# Calculated gap between filled and empty levels and change in volume per atom of tungsten-doped crystals

The table lists the gap between filled and empty levels and change in volume per atom of 13 tungsten-doped crystals, calculated with r2SCAN+rVV10 in the unnamed plane-wave code.

| crystal | crystal structure | defect | gap between filled and empty levels (eV) | change in volume (%) |
|---|---|---|---|---|
| MoS2 | P6_3/mmc | W-doped, +0.75% biaxial strain in the (0001) plane, cell of 24 atoms | 1.007 | 0.059 |
| ZnSnP2 | I-42d | W-doped, cell of 32 atoms | 0.383 | −1.127 |
| Sb2S3 | Pnma | W-doped, cell of 40 atoms | 0.368 | −0.862 |
| SiC | P6_3mc | W-doped, cell of 32 atoms | 0.267 | 2.526 |
| SnS2 | CdI2 type | W-doped, cell of 27 atoms | 0.179 | −1.046 |
| Mo3Se4 | R-3 | W-doped, cell of 28 atoms | 0.023 | −0.162 |
| CdSe | wurtzite | W-doped, cell of 36 atoms | 0.000 | −0.430 |
| SrTiO3 | I4/mcm | W-doped, cell of 40 atoms | 0.000 | −1.138 |
| TiO2 | Pnma | W-doped, cell of 24 atoms | 0.000 | 1.135 |
| GaSb | zinc blende | W-doped, cell of 32 atoms | 0.000 | 0.305 |
| CoSi | P2_13 | W-doped, cell of 32 atoms | 0.000 | 3.203 |
| CuInS2 | I-42d | W-doped, cell of 40 atoms | 0.000 | −0.919 |
| ZrS2 | CdI2 type | W-doped, cell of 27 atoms | 0.000 | −2.336 |

In this table, the gap between filled and empty levels and the change in volume per atom show no clear relation to each other. Among the crystals, 5 contain sulfur. Their mean change in volume per atom is −1.021 %, while the other crystals have a mean of 0.539 %.